This file holds work function, density of states near the Fermi level and mean nearest-neighbour distance for 8 films that contain silver. The values come from r2SCAN calculations run in VASP.

| crystal | crystal structure | film | work function (eV) | DOS within 0.2 eV of the Fermi level (states/eV per atom) | mean nearest-neighbour distance (Å) |
|---|---|---|---|---|---|
| AgAu(11-20) | WC type | 8.6 Å | 4.538 | 0.329 | 2.79 |
| Ag2F(11-20) | CdI2 type | 7.4 Å | 4.231 | 0.135 | 2.43 |
| InAg3(10-10) | P-3m1 | 10.4 Å | 4.128 | 0.285 | 2.86 |
| ScAg(110) | CsCl type | 12.0 Å | 3.660 | 0.826 | 2.89 |
| BaAgF6(11-20) | R-3m | 7.5 Å | 7.865 | 0.279 | 2.08 |
| AlAg4(10-11) | R-3m | 10.0 Å | 4.113 | 0.285 | 2.75 |
| ScAgGe(10-10) | P-62m | 19.7 Å | 3.774 | 0.317 | 2.69 |
| Zr5HfAgAu2(100) | Fmm2 | 9.2 Å | 3.749 | 1.147 | 2.88 |

The table shows a trend. Where the mean nearest-neighbour distance is larger, the work function is mostly smaller. Compare AgAu(11-20) and ScAgGe(10-10). AgAu(11-20) has the larger mean nearest-neighbour distance, 2.79 Å against 2.69 Å. But its work function is larger, 4.538 eV against 3.774 eV. BaAgF6(11-20) has the largest work function in the table, 7.865 eV. ScAg(110) has the smallest work function, 3.660 eV.